Using VASP at the SCAN level, we computed the minimum direct gaps of 11 crystals of three elements. The table collects these results. The crystal structures had been relaxed with r2SCAN before these calculations. The mean atomic mass in the table is not a result of the calculations. It follows from the formula alone.

```
crystal	structure	minimum direct gap (eV)	mean atomic mass (u)
Li2GeF6	P321	7.401	22.28
Al2SiO5	P-1	6.693	20.26
Na2MoO4	spinel	4.847	29.42
Si5GeN8	Pm	4.758	23.22
Ba4Nb2O9	P-3m1	3.507	58.61
SnSiO4	P-3m1	2.351	35.13
Sr2PbO4	Pbam	1.919	63.78
Al3In5N8	C2/m	1.703	47.94
Cs2SnAs2	Ibam	1.461	106.87
Ba2BrN	R-3m	1.297	92.14
BaMoSe4	I4_1/a	0.867	91.53
```

Crystals with a higher mean atomic mass mostly have a smaller minimum direct gap, although this is a tendency rather than a strict rule. The tendency does not hold for Cs2SnAs2 and BaMoSe4. The mean atomic mass of Cs2SnAs2 is higher, 106.87 u against 91.53 u, but its minimum direct gap, 1.461 eV, is larger than that of BaMoSe4, 0.867 eV. The minimum direct gap ranges from 0.867 eV for BaMoSe4 to 7.401 eV for Li2GeF6.